Volumes per atom for a set of crystals of space group P-3m1

This table gives calculated values of the volumes per atom for 8 crystals of space group P-3m1. The calculations used vdW-DF3-opt1 as implemented in Quantum ESPRESSO 7.5. The mean atomic mass follows from the formula alone and does not come from the calculations.

| crystal | mean atomic mass (u) | volume per atom (Å³) |
|---|---|---|
| Nb4V2C3 | 57 | 12.874 |
| Al2InNi3 | 57 | 12.936 |
| Zr2Nb4C3 | 66 | 14.707 |
| Sb2S3 | 68 | 24.468 |
| Ta2Nb4C3 | 86 | 13.845 |
| Sb2Se3 | 96 | 27.347 |
| In2Ge2Te5 | 113 | 28.791 |
| Sb2Te3 | 125 | 32.980 |

There is a tendency for a higher mean atomic mass to go with a larger volume per atom. One counterexample is Ta2Nb4C3, whose mean atomic mass of 86 u is higher than that of Zr2Nb4C3 (66 u), although its volume per atom, 13.845 Å³, is smaller than the 14.707 Å³ of Zr2Nb4C3. The largest volume per atom in the table belongs to Sb2Te3 (32.980 Å³), the smallest to Nb4V2C3 (12.874 Å³).